I have now computed Fermi velocity and density of states near the Fermi level for 11 crystals that contain aluminium with PBE, running VASP, and the results are collected in the following table. The crystal structures used here had already been relaxed with PBEsol before I ran these calculations.

| crystal | structure | mean Fermi velocity (×10⁵ m/s) | DOS within 0.2 eV of the Fermi level (states/eV per atom) |
|---|---|---|---|
| Al2NiCu | P4/mmm | 8.81 | 0.2 |
| TaAl | P4/mmm | 6.10 | 0.4 |
| AlPb | C2/m | 11.27 | 0.4 |
| Al3Rh | P-6m2 | 5.31 | 0.5 |
| TiAl2Ag | P4/mmm | 4.02 | 0.5 |
| AlRu | CsCl type | 5.61 | 0.8 |
| TaAl2Ni | I4/mmm | 2.65 | 0.8 |
| TiAlRu2 | Heusler | 3.37 | 0.9 |
| Al2Mo | I4/mmm | 3.06 | 0.9 |
| AlFe | CsCl type | 3.20 | 1.1 |
| TiAl | WC type | 2.95 | 1.3 |

On the whole, a lower Fermi velocity is mostly found in the crystals whose density of states near the Fermi level is higher. The trend does not hold for AlFe and TaAl2Ni. Although the density of states near the Fermi level of AlFe is higher (1.1 states/eV per atom compared with 0.8 states/eV per atom), its Fermi velocity of 3.20 ×10⁵ m/s is higher than the 2.65 ×10⁵ m/s of TaAl2Ni. AlPb comes out with the highest Fermi velocity in the table, 11.27 ×10⁵ m/s, while the lowest Fermi velocity, 2.65 ×10⁵ m/s, belongs to TaAl2Ni.